### Crystals that contain magnesium, computed minimum direct gaps

For 13 crystals that contain magnesium, the minimum direct gaps were calculated in VASP with HSEsol. The results are tabulated here. The structures used here were first relaxed with PBEsol. The column of mean atomic mass comes from the chemical formula alone.

<table>
<tr><th>crystal</th><th>mean atomic mass (u)</th><th>minimum direct gap (eV)</th></tr>
<tr><td>Mg2HfTiO6 (P4/mmm)</td><td>37.10</td><td>2.5</td></tr>
<tr><td>MgZn5Se3S3 (Pm)</td><td>57.02</td><td>2.7</td></tr>
<tr><td>MgSiN2 (R-3m)</td><td>20.10</td><td>6.6</td></tr>
<tr><td>Mg3Sb2 (P-3m1)</td><td>63.29</td><td>1.8</td></tr>
<tr><td>MgO (zinc blende)</td><td>20.15</td><td>5.1</td></tr>
<tr><td>Mg2SiSe4 (spinel)</td><td>56.08</td><td>0.9</td></tr>
<tr><td>MgHgO2 (P-4m2)</td><td>64.22</td><td>1.1</td></tr>
<tr><td>MgSb2O6 (P4_2/mnm)</td><td>40.42</td><td>2.9</td></tr>
<tr><td>MgTe (wurtzite)</td><td>75.95</td><td>3.2</td></tr>
<tr><td>Mg4SiSnO8 (F-43m)</td><td>26.57</td><td>4.9</td></tr>
<tr><td>Mg2SeS (P-4m2)</td><td>39.91</td><td>3.7</td></tr>
<tr><td>MgHgS2 (P-4m2)</td><td>72.25</td><td>2.1</td></tr>
<tr><td>Mg3ZnO4 (Cmmm)</td><td>25.29</td><td>5.2</td></tr>
</table>

A higher mean atomic mass mostly goes with a smaller minimum direct gap in this table. Compare MgTe and Mg2SiSe4: mean atomic mass 75.95 u against 56.08 u, minimum direct gap 3.2 eV against 0.9 eV. Despite the higher mean atomic mass, MgTe has the larger minimum direct gap.